Computed mean nearest-neighbour distance and density for a set of crystals that contain phosphorus

For 9 crystals that contain phosphorus, the mean nearest-neighbour distance and density were calculated with PET-OMat-S using UPET, and the results are given below.

```
crystal       structure  mean nearest-neighbour distance (Å)  density (g/cm³)
Al2Ga2SbAs2P       Fmm2                               2.4537              4.2
Cu3P           P6_3/mmc                               2.3323              7.2
Al2B3P5              Cm                               2.0601              2.7
Cd3P2              Ia-3                               2.5841              5.4
ZnSiP2             P3m1                               2.2673              3.3
AlGa3P2N2            Cm                               2.0806              4.3
CeIr2P2          P4/nmm                               2.5331             11.7
Al2GaBP4             Pm                               2.1979              2.9
HoP           rock salt                               2.8193              7.3
```

The largest mean nearest-neighbour distance in the table is found for HoP (2.8193 Å), the smallest for Al2B3P5 (2.0601 Å). For most crystals in the table, a higher density is accompanied by a larger mean nearest-neighbour distance. Against this tendency, the mean nearest-neighbour distance of AlGa3P2N2 (2.0806 Å) is smaller than that of ZnSiP2 (2.2673 Å), even though the density of AlGa3P2N2 (4.3 g/cm³) is higher than that of ZnSiP2 (3.3 g/cm³). Although the density is almost equal for Cu3P and HoP, at 7.2 g/cm³ and 7.3 g/cm³, the mean nearest-neighbour distance differs markedly: 2.3323 Å for Cu3P against 2.8193 Å for HoP.